The table below gives the formation energy and band gap of 11 crystals of space group I4_1/amd. All values come from PBE calculations carried out in GPAW 26.7.0.

```
crystal  formation energy (eV/atom)  band gap (eV)
MgZnI4                        −0.40           0.00
HfTa                           0.17           0.00
TiNbN2                        −1.36           0.00
CuPt                          −0.09           0.00
Mo2P                           0.16           0.00
HfS2                          −1.47           0.66
CaMnSe2                       −1.14           0.88
CaMnS2                        −1.28           0.90
ScAlN2                        −1.43           0.99
CaMnO2                        −2.03           1.31
BiVO4                         −1.93           2.57
```

In the series CaMnO2 1.31 eV, CaMnS2 0.90 eV, CaMnSe2 0.88 eV, one element descends its group and the band gap declines with every substitution. The table shows a general tendency for the formation energy to drop as the band gap grows. CaMnSe2 and TiNbN2 depart from the trend. With a band gap of 0.88 eV, CaMnSe2 exceeds TiNbN2 (0.00 eV), yet the formation energy of CaMnSe2, −1.14 eV/atom, is higher than that of TiNbN2, −1.36 eV/atom.